The table lists the extinction coefficient at 589 nm, refractive index at 589 nm and extinction coefficient at 193 nm of 8 crystals that contain arsenic, calculated with LDA in Elk. Before the present calculations, each structure was relaxed with r2SCAN. No calculation is needed for the mean atomic mass, which is fixed by the formula.

```
crystal             extinction coefficient at 589 nm  refractive index at 589 nm  extinction coefficient at 193 nm  mean atomic mass (u)
Ba3AsPS8 (P3m1)                                  0.1                         2.7                              1.87                 59.57
Ba3As2S8 (P-3m1)                                 0.2                         2.8                              2.07                 62.95
CaMg2AsN (P4/mmm)                                1.0                         3.8                              1.90                 35.52
GaBSbAs (Pmm2)                                   1.0                         4.5                              2.62                 69.30
ZnBeSn2As4 (I-42m)                               1.5                         3.9                              2.33                 76.44
GaInSbAs (Pmm2)                                  1.6                         3.8                              2.17                 95.31
ZnBePb2As4 (I-42m)                               2.0                         3.4                              2.15                 98.56
Al7InAs8 (P-3m1)                                 3.8                         3.5                              2.76                 56.44
```

At 3.8, the extinction coefficient at 589 nm of Al7InAs8 is the highest in the set. The extinction coefficient at 589 nm of Ba3AsPS8, 0.1, is the lowest. Crystals with a higher extinction coefficient at 589 nm tend to have a higher extinction coefficient at 193 nm as well, though not without exception. ZnBePb2As4 is an exception to this: its extinction coefficient at 589 nm is higher than that of GaBSbAs (2.0 against 1.0), yet its extinction coefficient at 193 nm is lower (2.15 against 2.62).